### Calculated volume per atom and basal-plane product of resistivity and mean free path for crystals of three elements

The table below lists the volume per atom and basal-plane product of resistivity and mean free path of 11 crystals of three elements, all calculated with PBEsol in VASP.

| crystal | structure | volume per atom (Å³) | basal-plane product of resistivity and mean free path (×10⁻¹⁶ Ω m²) |
|---|---|---|---|
| LaRhPb3 | I4mm | 26.90 | 27.02 |
| LaCd2Ge2 | P-3m1 | 24.17 | 15.90 |
| LuAuSn | P6_3mc | 22.01 | 52.46 |
| NaAlGe | P4/nmm | 21.05 | 45.92 |
| LaRhGe3 | I4mm | 19.39 | 20.15 |
| TiGeSb | P4/nmm | 18.34 | 12.57 |
| Ni3Sn2Sb | P6/mmm | 16.87 | 11.46 |
| Al2CuAg | P4/mmm | 14.69 | 7.52 |
| Ta3MoN2 | P3m1 | 12.95 | 9.40 |
| AlRu3Si2 | P-3m1 | 12.47 | 12.48 |
| AlNiCu2 | R-3m | 11.95 | 7.17 |

Taken as a whole, the entries with a larger volume per atom also show a larger basal-plane product of resistivity and mean free path in most cases. LaRhPb3 and LuAuSn run counter to this tendency. LaRhPb3 has the larger volume per atom of the two, 26.90 Å³ against 22.01 Å³, but a smaller basal-plane product of resistivity and mean free path, 27.02 ×10⁻¹⁶ Ω m² against 52.46 ×10⁻¹⁶ Ω m².

Another exception concerns LaCd2Ge2 and NaAlGe. Although the volume per atom of LaCd2Ge2 (24.17 Å³) is larger than that of NaAlGe (21.05 Å³), the basal-plane product of resistivity and mean free path of LaCd2Ge2 (15.90 ×10⁻¹⁶ Ω m²) is smaller than that of NaAlGe (45.92 ×10⁻¹⁶ Ω m²). Among the crystals listed, LuAuSn has the largest basal-plane product of resistivity and mean free path, at 52.46 ×10⁻¹⁶ Ω m², while AlNiCu2 has the smallest, at 7.17 ×10⁻¹⁶ Ω m².